This entry records the density of states near the Fermi level, volume per atom and formation energy of 8 crystals of space group Pmm2 that contain antimony. The values came from PBEsol calculations run in VASP. The mean atomic mass was added from the formula and did not come from the calculations.

\begin{tabular}{lrrrr}
\hline
crystal & DOS within 0.2 eV of the Fermi level (states/eV per atom) & volume per atom (Å³) & formation energy (eV/atom) & mean atomic mass (u) \\
\hline
AlGa3SbN3 & 0.210 & 15.3 & -0.480 & 50 \\
CoPdSbAs & 0.569 & 16.7 & -0.283 & 91 \\
Ag3Au3Sb2 & 0.344 & 19.2 & 0.106 & 145 \\
AlGa2InSbAs3 & 0.015 & 25.4 & -0.238 & 78 \\
Cd3SbP & 0.185 & 26.3 & 0.070 & 98 \\
ZnSnSbP & 0.078 & 26.4 & -0.042 & 84 \\
Al2InBSb4 & 0.037 & 27.2 & 0.119 & 83 \\
Pb3SbP & 0.330 & 33.8 & 0.193 & 155 \\
\hline
\end{tabular}

Of the crystals in the table, Pb3SbP had the largest volume per atom (33.8 Å³) and AlGa3SbN3 the smallest volume per atom (15.3 Å³). In most cases, a crystal with a higher formation energy also showed a larger volume per atom. Against this tendency, the volume per atom of Ag3Au3Sb2 (19.2 Å³) was smaller than that of ZnSnSbP (26.4 Å³), even though Ag3Au3Sb2 had the higher formation energy (0.106 eV/atom against −0.042 eV/atom). Mean volume per atom: 28.8 Å³ for the 3 crystals that contain phosphorus, 20.8 Å³ for the others.

Not all of these crystals have necessarily been made. Some exist only on paper, and the calculations did not decide the question.